This table covers 14 point defects in crystals that contain oxygen. For each crystal it gives maximum atomic spin moment and maximum gap near the Fermi level, as calculated with revTPSS in VASP. Before these calculations, all structures were relaxed with PBEsol.

| crystal | crystal structure | defect | max. spin moment of an atom (μB) | max. gap near the Fermi level (eV) |
|---|---|---|---|---|
| Li3MnO2F2 | Cmmm | Pt-doped, cell of 32 atoms | 3.50 | 0.383 |
| MgCr2O4 | I4_1/amd | Pt-doped, cell of 28 atoms | 2.75 | 0.426 |
| TaNbO5 | Pm | Ta vacancy, cell of 27 atoms | 0.88 | 1.059 |
| Li4GeO4 | Cmcm | V-doped, cell of 36 atoms | 0.86 | 3.245 |
| SrAl2B2O7 | R32 | Al vacancy, cell of 35 atoms | 0.85 | 3.587 |
| MgSb2O6 | P4_2/mnm | Sb vacancy, cell of 35 atoms | 0.64 | 0.872 |
| YClO | P4/nmm | S-doped, −1.5% biaxial strain in the (001) plane, cell of 24 atoms | 0.43 | 3.717 |
| TiO2 | C2 | Cl-doped, cell of 24 atoms | 0.37 | 3.315 |
| SnC3O8 | C2 | Ga-doped, cell of 24 atoms | 0.30 | 1.820 |
| CaCdO2 | P-4m2 | Ca vacancy, cell of 31 atoms | 0.30 | 1.266 |
| ZrHfGe2O8 | I-4 | P-doped, cell of 24 atoms | 0.12 | 1.083 |
| Zr2HfTiO8 | P-42m | La-doped, cell of 24 atoms | 0.12 | 3.384 |
| LiNbO3 | R-3 | Hf-doped, cell of 40 atoms | 0.08 | 4.001 |
| SrAs2O6 | P-31m | Ge-doped, cell of 27 atoms | 0.07 | 3.775 |

The maximum gap near the Fermi level ranges from 0.383 eV for Pt-doped Li3MnO2F2 to 4.001 eV for Hf-doped LiNbO3. In most pairs of crystals, the one with the larger maximum gap near the Fermi level has the smaller maximum atomic spin moment. Compare the Al vacancy in SrAl2B2O7 with P-doped ZrHfGe2O8. The maximum gap near the Fermi level of the Al vacancy in SrAl2B2O7 is larger: 3.587 eV against 1.083 eV. The maximum atomic spin moment of the Al vacancy in SrAl2B2O7 is larger: 0.85 μB against 0.12 μB.